## On the maximum zone-centre phonon frequency without LO shift, elastic constant C33, elastic constant C13 and bulk modulus of crystals that contain selenium

What follows is a table of 16 crystals that contain selenium together with their maximum zone-centre phonon frequency without LO shift, elastic constant C33, elastic constant C13 and bulk modulus. The values are not measured but calculated, using PET-MAD-S 1.6 as implemented in UPET 0.3.1.

```
crystal      structure  max. phonon at Γ, no LO shift (cm⁻¹)  C33 (GPa)  C13 (GPa)  bulk modulus (GPa)
AlCuSeS            P-4                                   427        100       61.7                  74
Cu2HgSiSe4         I-4                                   364         81       53.3                  62
Mg3Zn3SeS5        P3m1                                   412        115       39.3                  63
Cd2HgSeS2         P3m1                                   286         84       39.3                  54
Pb5Te2Se2S         R3m                                   205         62       36.3                  45
MgHg5Se3S3        P3m1                                   300         80       36.2                  50
Mg2Cd2HgSe5       P3m1                                   313         76       33.8                  48
Zn4Te2SeS         P3m1                                   302        109       31.4                  55
Zn2CdTe2Se        P3m1                                   213         88       29.6                  45
Ge4SeS7            R3m                                   357        122       28.3                  58
MgHgTeSe           R3m                                   249         68       27.6                  42
Cd3HgTe3Se         R3m                                   168         67       27.0                  40
Mg3Cd4Te6Se        R3m                                   287         62       25.7                  38
CaAlGaSe4          I-4                                   363         23       22.9                  28
Hf4SeS7            R3m                                   327         99       22.3                  47
Li6SeC           P-6m2                                   560         93        4.9                  35
```

The elastic constant C13 and the bulk modulus tend to go together: where the elastic constant C13 is higher, the bulk modulus is mostly higher as well. The tendency does not hold everywhere. Compared with Ge4SeS7, Pb5Te2Se2S has the higher elastic constant C13 (36.3 GPa against 28.3 GPa) but a bulk modulus that is lower, 45 GPa against 58 GPa. The elastic constants C13 range from 4.9 GPa for Li6SeC up to 61.7 GPa for AlCuSeS. Whether all of these crystals can be made is not something these calculations can tell, and several of them are known only on paper.